For 6 crystals that contain sulfur, the minimum direct gap and effective hole mass were obtained from mBJ calculations in VASP and are collected in the following table. Prior to these calculations, all structures were relaxed at the LDA level.

| crystal | structure | minimum direct gap (eV) | hole mass (mₑ) |
|---|---|---|---|
| Hg3SeS2 | P3m1 | 0.34 | 0.147 |
| MgZn2S3 | Imm2 | 4.26 | 0.653 |
| Pb4Se3S | Imm2 | 1.66 | 0.280 |
| SnPbTeS | R3m | 1.54 | 0.535 |
| MgZn4S5 | R3m | 3.95 | 0.685 |
| LiAlS2 | R-3m | 4.08 | 0.730 |

The effective hole mass ranges from 0.147 mₑ for Hg3SeS2 to 0.730 mₑ for LiAlS2. A larger minimum direct gap is generally accompanied by a larger effective hole mass, although the trend is not strict. A deviation is observed for MgZn2S3 compared with MgZn4S5. Its minimum direct gap is larger (4.26 eV against 3.95 eV), but its effective hole mass (0.653 mₑ) is smaller than that of MgZn4S5 (0.685 mₑ).